For 10 crystals of two elements, the table gives the mean nearest-neighbour distance and maximum zone-centre phonon frequency without LO shift, as calculated with LDA in GPAW.

```
crystal     structure  mean nearest-neighbour distance (Å)  max. phonon at Γ, no LO shift (cm⁻¹)
Sn3N4          P6_3/m                                 2.01                                 780.6
NbN       zinc blende                                 2.02                                 456.2
ZnN       zinc blende                                 1.92                                 443.9
TiSi             Cmmm                                 2.60                                 371.5
RhSn        NiAs type                                 2.64                                 213.8
YSn3       Cu3Au type                                 3.25                                 156.7
NbRu        CsCl type                                 2.70                                 132.9
AuSn2        fluorite                                 2.86                                 109.4
In2Sn    antifluorite                                 3.04                                 108.8
LaAg        CsCl type                                 3.21                                 106.5
```

- The highest maximum zone-centre phonon frequency without LO shift belongs to Sn3N4, at 780.6 cm⁻¹. The lowest belongs to LaAg, at 106.5 cm⁻¹.
- Maximum zone-centre phonon frequency without LO shift and mean nearest-neighbour distance mostly run opposite: a higher maximum zone-centre phonon frequency without LO shift usually means a smaller mean nearest-neighbour distance.
- This does not hold for YSn3 and AuSn2. The maximum zone-centre phonon frequency without LO shift of YSn3, 156.7 cm⁻¹, exceeds the 109.4 cm⁻¹ of AuSn2, but the mean nearest-neighbour distance of YSn3 is larger: 3.25 Å against 2.86 Å.
- For the 3 crystals that contain nitrogen, the maximum zone-centre phonon frequency without LO shift averages 560.2 cm⁻¹. For the remaining crystals it averages 171.4 cm⁻¹.